# Computed density, Poisson's ratio and mean nearest-neighbour distance for a set of crystals of space group P3m1 that contain sulfur

Below we give the density, Poisson's ratio and mean nearest-neighbour distance for 17 crystals of space group P3m1 that contain sulfur, as calculated with PBE+D3(BJ) in GPAW. The mean atomic mass column reflects the composition only and is not a result of the calculations.

| crystal | density (g/cm³) | Poisson's ratio | mean atomic mass (u) | mean nearest-neighbour distance (Å) |
|---|---|---|---|---|
| Hf4TeSe6S | 7.5 | 0.204 | 112.3 | 2.64 |
| Hf3Se5S | 7.5 | 0.208 | 106.9 | 2.64 |
| ZrTiSe2S2 | 4.7 | 0.211 | 60.2 | 2.53 |
| Ga4TeSeS2 | 4.7 | 0.235 | 68.7 | 2.45 |
| NbWSe2S2 | 7.2 | 0.237 | 83.1 | 2.48 |
| Ga3InSe3S | 5.0 | 0.246 | 74.1 | 2.49 |
| Al4Se3S | 3.3 | 0.248 | 47.1 | 2.42 |
| Ga4Se3S | 4.7 | 0.250 | 68.5 | 2.44 |
| Al4Te2SeS | 3.7 | 0.251 | 59.3 | 2.52 |
| Ga3InS4 | 4.1 | 0.254 | 56.5 | 2.40 |
| Ga3InSe2S2 | 4.7 | 0.256 | 68.3 | 2.46 |
| GaIn3Se3S | 5.2 | 0.257 | 85.4 | 2.58 |
| Ga4Te2SeS | 5.1 | 0.257 | 80.6 | 2.50 |
| GeSeS | 4.9 | 0.261 | 61.2 | 2.48 |
| GaIn3Se2S2 | 5.0 | 0.269 | 79.5 | 2.55 |
| In4Se3S | 5.4 | 0.270 | 91.0 | 2.62 |
| In4Te2SeS | 5.5 | 0.285 | 103.2 | 2.72 |

With 0.285, In4Te2SeS reaches the highest Poisson's ratio of the set. Hf4TeSe6S marks the other end with 0.204. In this set, the mean nearest-neighbour distance does not follow the Poisson's ratio in any evident way. For the 7 entries that contain indium, the average Poisson's ratio comes to 0.262, while the remaining entries average 0.236.